# A table of bulk modulus and elastic constant C33 for crystals of space group R3m

Listed in the table are the bulk modulus and elastic constant C33 of 16 crystals of space group R3m, computed with SevenNet-0+D3(BJ) using the SevenNet 0.13.0 code.

| crystal | bulk modulus (GPa) | C33 (GPa) |
|---|---|---|
| InS | 36.1 | 46.08 |
| MgCdTe2 | 38.6 | 53.75 |
| Bi2Se3 | 43.0 | 60.01 |
| MgCdSe2 | 48.8 | 70.24 |
| Zn5Hg2Te6S | 47.2 | 78.54 |
| MgCdS2 | 58.6 | 96.36 |
| AlGa4As5 | 66.3 | 111.71 |
| Mg2Zn3Cd2S7 | 64.4 | 111.81 |
| AlIn4P5 | 67.4 | 113.68 |
| Al4GaSb2P3 | 66.2 | 114.70 |
| GaAlAs2 | 69.6 | 119.44 |
| ZnGaTlO4 | 156.4 | 205.83 |
| Mg2Zn2CdO5 | 119.4 | 214.31 |
| MgZn6O7 | 133.4 | 214.90 |
| HfSi6C7 | 220.5 | 422.85 |
| Si6GeC7 | 216.7 | 434.67 |

Si6GeC7 stands out with the highest elastic constant C33 in the table (434.67 GPa), while the lowest elastic constant C33 belongs to InS (46.08 GPa). The bulk modulus follows the elastic constant C33 fairly well here. In most pairs of crystals, the one with the higher elastic constant C33 also has the higher bulk modulus.

Not every pair follows this pattern. Compare Zn5Hg2Te6S and MgCdSe2: Zn5Hg2Te6S has the higher elastic constant C33, 78.54 GPa to 70.24 GPa, and still its bulk modulus, 47.2 GPa, is lower than the 48.8 GPa of MgCdSe2. Compare MgCdS2 96.36 GPa, MgCdSe2 70.24 GPa, MgCdTe2 53.75 GPa. These crystals differ in one element only, taken from successive periods of the same group, and each step down brings a fall in elastic constant C33.